**Lattice parameter a, formation energy and band gap in crystals with the rutile structure**

The table below lists the lattice parameter a, formation energy and band gap of 6 crystals with the rutile structure. I calculated all values with SCAN+rVV10 in VASP 6.6.1.

| crystal | a (Å) | formation energy (eV/atom) | band gap (eV) |
|---|---|---|---|
| CS2 | 5.181 | 0.2260 | 3.08 |
| WO2 | 4.966 | -1.9999 | 0.00 |
| RuO2 | 4.462 | -1.2949 | 0.00 |
| Te2C | 5.968 | 1.2256 | 1.15 |
| PbO2 | 4.960 | -0.9681 | 0.00 |
| IrO2 | 4.474 | -0.9645 | 0.00 |

I see a general tendency for the lattice parameter a to be larger when the band gap is larger. It is a tendency, not a law. The tendency does not hold for CS2 compared with Te2C. Although the band gap of CS2 is larger (3.08 eV against 1.15 eV), its lattice parameter a, 5.181 Å, is smaller than the 5.968 Å of Te2C. Te2C has the largest lattice parameter a here (5.968 Å), while RuO2 sits at the other end with 4.462 Å.